### Worked example: elastic constant C33 and transverse speed of sound of crystals of space group I4mm

Consider 13 crystals of space group I4mm. For each of them, elastic constant C33 and transverse speed of sound were calculated with PET-OMAD-S, using UPET 0.3.1, and the results are collected in the table.

| crystal | C33 (GPa) | transverse speed of sound (km/s) |
|---|---|---|
| SrAuGe3 | 98 | 1.72 |
| BaGa3Pt | 114 | 1.78 |
| Pd2Pt2SiGe3 | 312 | 1.91 |
| SrMg2InSn | 77 | 2.20 |
| SrMg2InGe | 81 | 2.50 |
| Ti3TaGe2 | 275 | 2.58 |
| Ti3NbGe2 | 274 | 2.86 |
| HfTaWC3 | 631 | 3.10 |
| HfTaNbC3 | 599 | 3.66 |
| Zr3Hf3RuN7 | 521 | 3.67 |
| TiTaNbC3 | 575 | 4.17 |
| HfTiNbC3 | 562 | 4.35 |
| Zr2VCN2 | 514 | 4.53 |

As a rule, though not without exceptions, a higher elastic constant C33 goes together with a higher transverse speed of sound in this table. Compare HfTaWC3 with Zr2VCN2. With 631 GPa against 514 GPa, HfTaWC3 has the higher elastic constant C33, and still its transverse speed of sound is lower: 3.10 km/s against 4.53 km/s. Among the crystals, 5 contain carbon. Their mean transverse speed of sound is 3.96 km/s, while that of the others is 2.40 km/s.